Bulk modulus and cohesive energy of crystals that contain silicon

Below are 6 crystals that contain silicon with their bulk modulus and cohesive energy. The values come from PBEsol calculations run in the unnamed code. The mean atomic mass is given for reference. It is derived from the formula, not computed.

| crystal | structure | bulk modulus (GPa) | mean atomic mass (u) | cohesive energy (eV/atom) |
|---|---|---|---|---|
| ZrSiS | P4/nmm | 141 | 50.46 | 6.4 |
| BSi | P6_3mc | 125 | 19.45 | 5.4 |
| HfSiO4 | I4_1/amd | 227 | 45.10 | 7.5 |
| ZrSiO | P4/nmm | 186 | 45.10 | 6.9 |
| LuSi | Cmcm | 103 | 101.53 | 5.7 |
| CdSiAs2 | I-42d | 67 | 72.58 | 3.3 |

There is a broad trend in the table. A higher cohesive energy tends to go with a higher bulk modulus, though not in every case. LuSi and BSi go against this. Although LuSi has the higher cohesive energy of the two (5.7 eV/atom and 5.4 eV/atom), its bulk modulus of 103 GPa is lower than the 125 GPa of BSi. HfSiO4 has the highest cohesive energy in the table, 7.5 eV/atom. The lowest cohesive energy belongs to CdSiAs2, at 3.3 eV/atom.